This table gives 7 crystals of four elements with their volume per atom, band gap and density, calculated in Quantum ESPRESSO 7.5 with WC.

```
crystal    structure  volume per atom (Å³)  band gap (eV)  density (g/cm³)
AlGaSbP         P3m1                24.457           0.00            4.234
AlInAsP         P3m1                24.114           1.10            4.264
AlGaSbAs        P3m1                25.861           0.00            4.710
MgCdHgS3        P3m1                24.216           0.63            4.954
AlGaSbN         P3m1                18.021           0.00            5.355
ScGaCu2O4      P-3m1                11.746           1.01            5.403
Ba2TiTaO6      Fm-3m                13.161           0.00            7.563
```

The highest density belongs to Ba2TiTaO6 (7.563 g/cm³), the lowest density to AlGaSbP (4.234 g/cm³). Crystals with a larger volume per atom mostly have a lower density, with some exceptions. AlGaSbAs and AlGaSbP go against this: AlGaSbAs has the larger volume per atom (25.861 Å³ against 24.457 Å³) but the higher density (4.710 g/cm³ against 4.234 g/cm³). AlGaSbAs is denser than AlGaSbP despite its larger volume per atom. Its atoms are heavier on average: 73 u against 62 u. The 4 crystals that contain aluminium have a mean density of 4.641 g/cm³, the rest 5.973 g/cm³.

WC usually gives band gaps smaller than measured.